Using MACE and MACE-MPA-0, we obtained the Debye temperature, shear modulus and Poisson's ratio of 10 crystals of space group P-6m2, listed in the table that follows. We include the mean atomic mass for reference. It is obtained from the formula, not computed.

```
crystal     elastic Debye temperature (K)  mean atomic mass (u)  shear modulus (GPa)  Poisson's ratio
LuY3Zr4Hf8                         231.01                139.66                38.60            0.291
Ni3Pd                              409.36                 70.62                76.62            0.326
LiZn7                              224.17                 58.07                17.60            0.361
Ag2AuSn                            133.36                132.85                12.64            0.410
TiNb2N3                            679.07                 45.95               144.35            0.317
ScGaCu2O4                          431.38                 38.22                45.63            0.344
NiPtRu6                            483.67                107.52               158.42            0.288
Sc2GaInSe6                         186.66                 74.83                12.87            0.392
Ni3SnBi                            269.36                100.75                42.58            0.323
NbCo6W                             464.90                 78.79               111.81            0.305
```

NiPtRu6 has the highest shear modulus in the table, at 158.42 GPa, and Ag2AuSn has the lowest shear modulus, at 12.64 GPa. The shear modulus and the Debye temperature largely go together in this set: a higher shear modulus usually comes with a higher Debye temperature. One exception is given by Ni3Pd and ScGaCu2O4: the shear modulus is higher for Ni3Pd (76.62 GPa) than for ScGaCu2O4 (45.63 GPa), while the Debye temperature is lower for Ni3Pd (409.36 K) than for ScGaCu2O4 (431.38 K).